## Band gaps of crystals of space group I-4m2

RPBE calculations in Quantum ESPRESSO give the band gaps of the 12 crystals of space group I-4m2 listed here. Before these calculations, all structures had been relaxed with PBE. Unlike the other columns, the mean atomic mass comes from the formula alone.

| crystal | mean atomic mass (u) | band gap (eV) |
|---|---|---|
| Sc2GeTe4 | 96.13 | 0.26 |
| AlIn2As3 | 80.23 | 0.21 |
| LuTaO4 | 69.99 | 2.76 |
| Si2Sn | 58.29 | 0.34 |
| AlIn2P3 | 58.26 | 1.24 |
| YTaO4 | 55.64 | 2.63 |
| Al2GaAs2P | 50.75 | 1.40 |
| AlIn2N3 | 49.77 | 0.47 |
| ScTaO4 | 48.32 | 2.85 |
| YNbO4 | 40.97 | 1.92 |
| HfSi2SnO8 | 40.11 | 2.74 |
| ZrHfTiSiO8 | 39.47 | 3.74 |

ZrHfTiSiO8 has the largest band gap, 3.74 eV, and AlIn2As3 the smallest, 0.21 eV. As a rule, where the mean atomic mass is higher, the band gap is smaller. Exceptions exist. For LuTaO4, the mean atomic mass is 69.99 u and the band gap 2.76 eV, for AlIn2N3 they are 49.77 u and 0.47 eV, so the mean atomic mass of LuTaO4 is higher while its band gap is larger.